In this example we computed the maximum atomic spin moment and maximum atomic orbital moment of 7 crystals that contain tin. Every calculation used optB86b-vdW+SOC and was run in VASP. As a first step, done beforehand, the crystal structures had been relaxed with r2SCAN.

| crystal | structure | max. spin moment of an atom (μB) | max. orbital moment of an atom (μB) |
|---|---|---|---|
| AlFe6SnC2 | Fm-3m | 0.951 | 0.081 |
| VSnO4 | Cmmm | 0.994 | 0.031 |
| VSnO4 | P-42_1m | 0.990 | 0.026 |
| MnPt2Sn | Heusler | 3.756 | 0.020 |
| MnAg2Sn | Heusler | 3.883 | 0.016 |
| MnPd2Sn | Heusler | 3.850 | 0.014 |
| MnAu2Sn | Heusler | 3.903 | 0.014 |

- The maximum atomic spin moment and the maximum atomic orbital moment tended to move in opposite directions. Crystals whose maximum atomic spin moment was larger mostly had a maximum atomic orbital moment that was smaller.
- The trend did not hold for every pair. VSnO4 (Cmmm) had the larger maximum atomic spin moment (0.994 μB against 0.990 μB), yet its maximum atomic orbital moment (0.031 μB) was larger than that of VSnO4 (P-42_1m) (0.026 μB).
- The largest maximum atomic spin moment in the table belonged to MnAu2Sn, with 3.903 μB, and the smallest to AlFe6SnC2, with 0.951 μB.
- The mean maximum atomic spin moment was 3.848 μB for the 4 crystals that contain manganese and 0.978 μB for all the others.